This table holds calculated values of the shear modulus, density, longitudinal speed of sound and elastic constant C12 for 11 crystals of space group F-43m. The calculations were done in UPET 0.3.1 at the PET-OMat-S level.

| crystal | shear modulus (GPa) | density (g/cm³) | longitudinal speed of sound (km/s) | C12 (GPa) |
|---|---|---|---|---|
| SiGe5N8 | 171.8 | 6.0 | 8.6 | 141.7 |
| NbCo4W | 116.5 | 11.5 | 5.8 | 159.2 |
| Zr5SiN8 | 93.5 | 5.5 | 7.8 | 149.9 |
| Hf5SiN8 | 91.3 | 9.8 | 5.9 | 154.8 |
| TiCu4W | 61.9 | 10.1 | 4.9 | 116.4 |
| GdMgFe4 | 47.5 | 7.5 | 4.0 | 31.4 |
| LiInCdNi | 36.5 | 7.5 | 4.0 | 60.1 |
| LiMgPtSn | 34.8 | 8.4 | 3.9 | 75.0 |
| InMo4Se8 | 32.4 | 6.6 | 4.1 | 50.0 |
| TiCuPbH6 | 22.4 | 5.4 | 4.1 | 50.0 |
| TiGeO4 | 21.6 | 2.2 | 7.6 | 88.5 |

SiGe5N8 has the highest longitudinal speed of sound of the table, 8.6 km/s. At the other end is LiMgPtSn, with 3.9 km/s. There is a general tendency for the elastic constant C12 to be higher in crystals whose longitudinal speed of sound is higher. Not every pair follows this. Although SiGe5N8 has a higher longitudinal speed of sound than NbCo4W (8.6 km/s against 5.8 km/s), its elastic constant C12 is lower (141.7 GPa against 159.2 GPa).